Calculated degrees of spin polarisation near the Fermi level for a set of crystals that contain nickel

For 8 crystals that contain nickel, the degrees of spin polarisation near the Fermi level given below were computed with FLEUR MaX-R8.1 at the PBEsol level. The mean atomic mass requires no calculation and is obtained from the chemical formula.

| crystal | mean atomic mass (u) | degree of spin polarisation (%) |
|---|---|---|
| Ni4N (Pm-3m) | 49.76 | 42.90 |
| CoNiRu (P3m1) | 72.90 | 26.37 |
| Mn2FeNi (P4/mmm) | 56.10 | 27.14 |
| MnCoNi6 (P4/mmm) | 58.25 | 63.39 |
| Fe2CoNi (P4/mmm) | 57.33 | 78.36 |
| Fe3NiN (Pm-3m) | 48.05 | 45.45 |
| Ni3Pt (Cu3Au type) | 92.79 | 65.42 |
| MnNi3 (Cu3Au type) | 57.75 | 7.96 |

No consistent trend connects the degree of spin polarisation near the Fermi level with the mean atomic mass in the present data. Of all entries, Fe2CoNi shows the highest degree of spin polarisation near the Fermi level, 78.36 %, whereas the degree of spin polarisation near the Fermi level of MnNi3, 7.96 %, is the lowest.